### Computed band gap, volume per atom and density for selected crystals that contain scandium

We calculated the band gap, volume per atom and density for 11 crystals that contain scandium with r2SCAN in the unnamed code. The results are given in the table. We obtained the mean atomic mass from the formula of each crystal, not from the calculations.

```
crystal          structure  band gap (eV)  mean atomic mass (u)  volume per atom (Å³)  density (g/cm³)
LaScAl2O6              R32            4.2                  33.4                 10.27              5.4
Sc4GaN5               Immm            0.8                  32.0                 11.02              4.8
LuScAs2O8            I-4m2            4.7                  41.5                 12.07              5.7
Sc2GaInN4             P3m1            1.7                  41.3                 13.91              4.9
Ba2ScAl3O8              P3            4.3                  37.8                 15.76              4.0
ScInCu2            Heusler            0.0                  71.7                 16.09              7.4
ScAlIn4As2N4          P3m1            0.0                  61.4                 18.08              5.6
ScAgS2                P3m1            1.8                  54.2                 20.88              4.3
ScHfAl              P4/nmm            0.0                  83.5                 22.02              6.3
ScPtBi        half-Heusler            0.0                 149.7                 22.76             10.9
Sc2Se3                C2/m            1.1                  65.4                 24.34              4.5
```

As a rule, though not without exceptions, the crystals with the larger volume per atom were also those with the higher mean atomic mass. This did not hold for Ba2ScAl3O8 and LuScAs2O8. Although the volume per atom was larger for Ba2ScAl3O8 (15.76 Å³) than for LuScAs2O8 (12.07 Å³), the mean atomic mass of Ba2ScAl3O8 (37.8 u) was lower than that of LuScAs2O8 (41.5 u). Reading down the column, we found the largest volume per atom for Sc2Se3 (24.34 Å³) and the smallest volume per atom for LaScAl2O6 (10.27 Å³). Taking only the 3 crystals that contain oxygen, we obtained a mean volume per atom of 12.70 Å³, compared with 18.64 Å³ for all others.